## Density, density of states near the Fermi level and lattice parameter a for a set of crystals of space group Pmm2 that contain ruthenium

This section collects density, density of states near the Fermi level and lattice parameter a for 12 crystals of space group Pmm2 that contain ruthenium. The values are results of PBEsol calculations carried out with GPAW 26.7.0. Only the mean atomic mass is not a calculated quantity here. It is fixed by the formula.

| crystal | density (g/cm³) | DOS within 0.2 eV of the Fermi level (states/eV per atom) | mean atomic mass (u) | a (Å) |
|---|---|---|---|---|
| Nb2RuWC4 | 10.20 | 0.415 | 65 | 2.826 |
| CoCuRu2 | 10.97 | 1.190 | 81 | 2.616 |
| NiRu3 | 11.84 | 1.004 | 90 | 2.677 |
| CoRhRu2 | 11.89 | 1.186 | 91 | 2.664 |
| NiRu | 11.10 | 1.251 | 80 | 2.609 |
| RhRu3 | 12.60 | 0.878 | 102 | 2.691 |
| CoRu3 | 11.95 | 1.026 | 91 | 2.658 |
| TaNbCo5Ru | 11.50 | 1.001 | 84 | 3.639 |
| Ag2AuRu | 13.37 | 0.723 | 128 | 2.708 |
| CoNiRu2 | 11.06 | 1.232 | 80 | 2.610 |
| PtRuW2 | 18.65 | 0.764 | 166 | 2.762 |
| TiTaCo5Ru | 10.97 | 1.167 | 78 | 3.613 |

Of all entries, Nb2RuWC4 shows the lowest density of states near the Fermi level, 0.415 states/eV per atom, and NiRu the highest, 1.251 states/eV per atom. There is a general tendency for the density of states near the Fermi level to be lower in crystals whose lattice parameter a is larger. Not every pair follows the rule. For TiTaCo5Ru the lattice parameter a is 3.613 Å and for RhRu3 it is 2.691 Å, yet the density of states near the Fermi level of TiTaCo5Ru (1.167 states/eV per atom) is higher than that of RhRu3 (0.878 states/eV per atom). The mean density of states near the Fermi level is 0.839 states/eV per atom for the crystals outside the group of 6 that contain cobalt, and 1.134 states/eV per atom within that group.